This table holds the minimum direct gaps of 17 crystals that contain lithium, calculated with optB88-vdW in CP2K. Before these calculations I had relaxed all crystal structures with PBEsol. The mean atomic mass in the table is not a calculated result. It follows from the formula.

| crystal | minimum direct gap (eV) | mean atomic mass (u) |
|---|---|---|
| Li2CO3 (C2/c) | 5.3 | 12.3 |
| LiAlO2 (P4_12_12) | 4.8 | 16.5 |
| KLi4NbO5 (P-1) | 4.1 | 21.8 |
| Li6HS2Cl (C2) | 4.1 | 14.2 |
| Li6HS2I (C2) | 4.0 | 23.4 |
| LiNbO3 (R3c) | 3.6 | 29.6 |
| NaLi2Sc3N3Cl3 (Cm) | 3.6 | 26.7 |
| NaLiNb2O6 (R3) | 3.2 | 31.2 |
| LiGaS2 (Pna2_1) | 2.9 | 35.2 |
| Li4TiS4 (I-42m) | 2.8 | 22.7 |
| LiInCl2 (P4/mmm) | 2.7 | 48.2 |
| Li2SnO3 (Cmc2_1) | 2.4 | 30.1 |
| LiAgCl2 (P4/mmm) | 2.3 | 46.4 |
| LiInO2 (P4_12_12) | 1.8 | 38.4 |
| Li4TaV2BiO12 (R3) | 1.6 | 35.6 |
| LiBiTeSe (Pmn2_1) | 1.0 | 105.6 |
| LiAuCl2 (P4/mmm) | 0.7 | 68.7 |

On the whole, the minimum direct gap is smaller where the mean atomic mass is higher. I note LiNbO3 against Li4TiS4 as an exception: the mean atomic mass is 29.6 u vs. 22.7 u, so the mean atomic mass of LiNbO3 is higher, while its minimum direct gap, 3.6 eV, is larger than the 2.8 eV I get for Li4TiS4. Of all entries, Li2CO3 comes out with the largest minimum direct gap (5.3 eV). The smallest minimum direct gap is that of LiAuCl2, at 0.7 eV.